Calculations with MGGAC in VASP 6.6.1 gave the reflectance at 589 nm and band gap of 6 crystals of three elements. The table below shows the results. The geometries come from an earlier relaxation with r2SCAN.

```
crystal,reflectance at 589 nm (%),band gap (eV)
TiSnBr6 (Fm-3m),29,1.47
TiSnF6 (Fm-3m),7,2.55
CuInS2 (P-4m2),23,0.62
Y3AlN (Pm-3m),51,0.00
Lu3AlN (Pm-3m),52,0.00
Pb3Te2Se (I4/mmm),51,0.92
```

The table shows a tendency. The higher the reflectance at 589 nm, the smaller the band gap, in most cases. Compare TiSnBr6 and CuInS2. The reflectance at 589 nm is 29 % for TiSnBr6 and 23 % for CuInS2. The band gap is 1.47 eV for TiSnBr6 and 0.62 eV for CuInS2. So TiSnBr6 has the higher reflectance at 589 nm but the larger band gap.